**Calculated mean nearest-neighbour distance and formation energy of crystals of space group Pc**

We calculated the mean nearest-neighbour distance and formation energy of 7 crystals of space group Pc with MACE-MPA-0, using MACE 0.3.16, and collected the results in the table.

```json
[
  {"crystal": "HfTiO4", "mean nearest-neighbour distance (Å)": 1.93, "formation energy (eV/atom)": -3.443},
  {"crystal": "ZrNbO4", "mean nearest-neighbour distance (Å)": 2.11, "formation energy (eV/atom)": -2.995},
  {"crystal": "YIn3O6", "mean nearest-neighbour distance (Å)": 2.18, "formation energy (eV/atom)": -2.180},
  {"crystal": "HfTiS4", "mean nearest-neighbour distance (Å)": 2.48, "formation energy (eV/atom)": -1.270},
  {"crystal": "HfTiSe4", "mean nearest-neighbour distance (Å)": 2.60, "formation energy (eV/atom)": -1.030},
  {"crystal": "Li2ZnSnS4", "mean nearest-neighbour distance (Å)": 2.39, "formation energy (eV/atom)": -0.911},
  {"crystal": "Li2MnSnS4", "mean nearest-neighbour distance (Å)": 2.42, "formation energy (eV/atom)": -0.864}
]
```

The highest formation energy in the table belongs to Li2MnSnS4 (-0.864 eV/atom), the lowest to HfTiO4 (-3.443 eV/atom). There is a clear tendency in the table. Crystals whose formation energy is higher usually have a mean nearest-neighbour distance that is larger. HfTiS4 and Li2ZnSnS4 break the rule: Li2ZnSnS4 has a higher formation energy (-0.911 eV/atom against -1.270 eV/atom) and still a smaller mean nearest-neighbour distance (2.39 Å against 2.48 Å).